# Sheets that contain silicon, calculated mean nearest-neighbour distance and minimum direct gap

The mean nearest-neighbour distance and minimum direct gap of 10 sheets that contain silicon were calculated with PBE+D3(BJ), using VASP, and are given in the table.

| crystal | form | mean nearest-neighbour distance (Å) | minimum direct gap (eV) |
|---|---|---|---|
| PtSiTeSe2S | single layer | 2.43 | 1.07 |
| SiSeS | turned 180°, Se over Se | 2.37 | 1.20 |
| Mg2SiSe6S | single layer | 2.33 | 0.79 |
| SiPbCS | single layer | 2.03 | 0.54 |
| SiSnCS | single layer | 2.01 | 1.12 |
| BeSiCS | single layer | 1.89 | 1.78 |
| Hg6Si2O7 | 2 layers | 1.84 | 1.76 |
| Si3GeC2O4 | 2 layers | 1.73 | 1.75 |
| V2MoSiO10 | 2 layers | 1.68 | 1.79 |
| Si3As2O9 | 2 layers | 1.66 | 5.19 |

On the whole, mean nearest-neighbour distance runs against minimum direct gap: the larger the minimum direct gap, the smaller the mean nearest-neighbour distance, with exceptions. PtSiTeSe2S and SiPbCS go against this: PtSiTeSe2S has the larger minimum direct gap (1.07 eV against 0.54 eV) but the larger mean nearest-neighbour distance (2.43 Å against 2.03 Å).